Calculated volume per atom and formation energy of crystals of space group R3m that contain tin

Using the unnamed code with PBEsol, I calculated the volume per atom and formation energy of 9 crystals of space group R3m that contain tin, and these are the values.

| crystal | volume per atom (Å³) | formation energy (eV/atom) |
|---|---|---|
| NiCuAgSn | 14.8 | 0.0244 |
| ZrSnO3 | 14.5 | −2.5253 |
| ZrSnSe3 | 29.3 | −0.7937 |
| GeSn2C | 21.8 | 0.6371 |
| Si5Ge2Sn | 22.3 | 0.0838 |
| Sn4TeSeS6 | 24.8 | −0.3722 |
| Si2Sn3 | 28.4 | 0.1236 |
| ZrSnTe3 | 36.5 | −0.3886 |
| ZrSnS3 | 25.5 | −1.0192 |

The volume per atom and the formation energy do not appear to be related in any clear way here.